### Elastic constant C12, density and elastic constant C13 of crystals that contain silicon

Listed below are 8 crystals that contain silicon together with their elastic constant C12, density and elastic constant C13. All values were calculated with PBEsol using Quantum ESPRESSO 7.5.

| crystal | structure | C12 (GPa) | density (g/cm³) | C13 (GPa) |
|---|---|---|---|---|
| Zr2TaSi2 | P4/mbm | 88.4 | 8.10 | 108.9 |
| TaSi2C3 | I-4m2 | 77.4 | 6.53 | 160.0 |
| Cu2HgSiSe4 | I-42m | 60.8 | 6.33 | 60.0 |
| SiGe2Pb | P-4m2 | 26.2 | 6.12 | 40.4 |
| TiNiSi | P-62m | 121.4 | 5.83 | 135.0 |
| SiSn | wurtzite | 38.0 | 4.54 | 26.2 |
| Si2GeSn | P-4m2 | 23.9 | 4.28 | 47.5 |
| MgCu2SiS4 | I-42m | 77.8 | 3.51 | 70.2 |

Crystals with a higher elastic constant C12 tend to have a higher elastic constant C13 as well. This does not hold for every pair. Zr2TaSi2 has a higher elastic constant C12 than TaSi2C3 (88.4 GPa against 77.4 GPa), but a lower elastic constant C13 (108.9 GPa against 160.0 GPa). A further exception is seen for SiSn and Si2GeSn, where SiSn has the higher elastic constant C12 (38.0 GPa vs. 23.9 GPa) while its elastic constant C13, 26.2 GPa, is lower than that of Si2GeSn, 47.5 GPa. The elastic constant C12 of TaSi2C3, 77.4 GPa, is close to that of MgCu2SiS4, 77.8 GPa. The elastic constant C13, however, is 160.0 GPa for TaSi2C3 and 70.2 GPa for MgCu2SiS4.